For 18 crystals of space group C2/m, the band gaps were obtained from GLLB-SC calculations carried out with GPAW 26.7.0, and the results are collected in the following table. Before the calculations, the structures were relaxed with PBEsol. Unlike the other columns, the mean atomic mass is determined by the formula alone and was not calculated.

```
crystal,band gap (eV),mean atomic mass (u)
ScInN2,2.853,47
NaTlSb2Se4,0.707,98
Mg2P2O7,9.453,20
Si3Ge,0.944,39
Y2Si2O7,8.894,31
GeSn3O8,2.913,46
NaN3,6.377,16
HfTi3O8,4.008,38
Li3Al2GaO6,8.294,20
ScGaO3,6.326,33
SnPb4S5,0.493,111
In2O3,2.738,56
RuOs3P8,1.137,77
HfSiGe4N8,2.140,44
Sr2ZrHfN4,1.715,63
Rb2CaHfSe4,2.162,88
Rb2TeO3,6.060,58
YGaO3,5.752,41
```

A larger band gap is usually accompanied by a lower mean atomic mass in this table. An exception is Rb2TeO3 compared with Si3Ge. Its band gap is larger: 6.060 eV versus 0.944 eV. Its mean atomic mass is higher: 58 u versus 39 u. The band gap ranges from 0.493 eV for SnPb4S5 to 9.453 eV for Mg2P2O7. For the 9 crystals that contain oxygen, the band gap averages 6.049 eV. The other crystals have a mean value of 2.059 eV. A similar band gap does not imply a similar mean atomic mass: HfSiGe4N8 and Rb2CaHfSe4 have band gaps of 2.140 eV and 2.162 eV but mean atomic masses of 44 u and 88 u.